Volume per atom and density of states near the Fermi level for a set of crystals that contain zirconium

For 14 crystals that contain zirconium we tabulate the volume per atom and density of states near the Fermi level. These are computed results, obtained with LDA using SIESTA. We include the mean atomic mass for comparison, but it is derived from the formula rather than from the calculations.

\begin{tabular}{lrrr}
\hline
crystal & mean atomic mass (u) & volume per atom (Å³) & DOS within 0.2 eV of the Fermi level (states/eV per atom) \\
\hline
ZrSnTe2Se2 (P2/m) & 103.85 & 28.15 & 0.401 \\
ZrTe (Pnma) & 109.41 & 23.49 & 0.404 \\
SrZrC2I2 (Cm) & 76.11 & 23.14 & 0.357 \\
ZrAg (CsCl type) & 99.55 & 18.98 & 1.440 \\
ZrHfIrP (Pm) & 123.23 & 17.14 & 0.642 \\
ZrVW (Imma) & 108.67 & 16.73 & 1.079 \\
ZrRu (CsCl type) & 96.15 & 16.61 & 0.310 \\
ZrPtSi2 (Pmn2\_1) & 85.62 & 15.22 & 0.273 \\
BaZrNbSnO6 (P4mm) & 53.62 & 13.60 & 0.267 \\
ZrTaCN (R3m) & 74.55 & 11.26 & 0.294 \\
ZrTiC2 (P4/mmm) & 40.78 & 11.24 & 0.156 \\
ZrWC2 (R-3m) & 74.77 & 11.14 & 0.280 \\
ZrNbO4 (P4/mmm) & 41.35 & 10.30 & 0.697 \\
ZrSiN2 (Pmmn) & 36.83 & 9.69 & 0.208 \\
\hline
\end{tabular}

The density of states near the Fermi level ranges from 0.156 states/eV per atom for ZrTiC2 up to 1.440 states/eV per atom for ZrAg. As a general trend, a crystal with a higher mean atomic mass tends to have a higher density of states near the Fermi level too. Compare ZrRu with ZrNbO4. The mean atomic mass is 96.15 u for ZrRu and 41.35 u for ZrNbO4, so ZrRu has the higher mean atomic mass, but its density of states near the Fermi level is lower: 0.310 states/eV per atom against 0.697 states/eV per atom. ZrTe also departs from the pattern when set against ZrAg: its mean atomic mass is higher (109.41 u against 99.55 u), yet its density of states near the Fermi level is lower (0.404 states/eV per atom against 1.440 states/eV per atom). The mean atomic mass hardly separates ZrTiC2 (40.78 u) from ZrNbO4 (41.35 u). The density of states near the Fermi level, by contrast, does: 0.156 states/eV per atom against 0.697 states/eV per atom.